## Calculated band gap and net spin moment per atom of crystals of space group R3 that contain oxygen

For 14 crystals of space group R3 that contain oxygen I computed the band gap and net spin moment per atom with PBE. The calculations were carried out in VASP, and the table summarizes the results. I took the crystal structures from earlier relaxations performed with PBEsol.

| crystal | band gap (eV) | net moment per atom (μB) |
|---|---|---|
| InNi2AsO6 | 0.4 | 0.0 |
| La2TiBiO6 | 0.5 | 0.1 |
| ScFeBi2O6 | 0.9 | 0.5 |
| GaFe2BiO6 | 0.0 | 0.6 |
| Ti3GaO6 | 0.0 | 0.1 |
| InNi2PO6 | 1.1 | 0.0 |
| LaSc2RuO6 | 0.0 | 0.1 |
| TiV3O6 | 0.0 | 0.1 |
| TiFe2BiO6 | 0.0 | 0.0 |
| InNi2SbO6 | 0.3 | 0.0 |
| Sc2TiBiO6 | 0.2 | 0.1 |
| Ti2MnSnO6 | 1.2 | 0.5 |
| LaScFeBiO6 | 0.8 | 0.5 |
| TiGa3O6 | 0.0 | 0.1 |

Knowing the net spin moment per atom of a crystal here gives no clear indication of its band gap. Of the crystals in the table, 3 contain gallium. Their band gap averages 0.0 eV, against 0.5 eV for all others. Along InNi2PO6 1.1 eV, InNi2AsO6 0.4 eV, InNi2SbO6 0.3 eV, where one element descends its group, each step brings a drop in the band gap.

Measured band gaps are usually larger than those calculated with PBE. Whether all of these crystals can be prepared is not addressed by calculations of this type, and several of them have so far been proposed only on paper.